Crystals that contain nitrogen: mean nearest-neighbour distance and formation energy

The following table gives the mean nearest-neighbour distance and formation energy of 10 crystals that contain nitrogen. The values are results of PBEsol calculations carried out in Quantum ESPRESSO.

```
crystal     structure  mean nearest-neighbour distance (Å)  formation energy (eV/atom)
LiCuPbN2        P-4m2                                 2.18                       0.514
GaIn3C6N12         R3                                 1.40                      -0.013
W5MoN6           P3m1                                 1.98                      -0.244
AlBPN              Cm                                 1.79                      -0.404
Y2Ga3N5          R-3m                                 2.22                      -0.742
TiMo5N6          C2/m                                 2.13                      -0.845
HfNb5C3N3          Cm                                 2.17                      -1.033
Zr3HfC3N          R3m                                 2.29                      -1.240
ZrHf2NbN4       P-6m2                                 2.22                      -1.752
ZrHf4N5        I4/mmm                                 2.24                      -1.957
```

The formation energy and the mean nearest-neighbour distance broadly run against each other: crystals whose formation energy is higher mostly have a smaller mean nearest-neighbour distance. The tendency fails for LiCuPbN2 relative to AlBPN: the formation energy is higher for LiCuPbN2 (0.514 eV/atom, as against -0.404 eV/atom), whereas the mean nearest-neighbour distance is larger (2.18 Å, as against 1.79 Å). The same holds for Y2Ga3N5 relative to HfNb5C3N3. Its formation energy is higher (-0.742 eV/atom against -1.033 eV/atom), while its mean nearest-neighbour distance is larger (2.22 Å against 2.17 Å). It should be borne in mind that these calculations say nothing about whether every crystal listed can be synthesised. Some are known only on paper.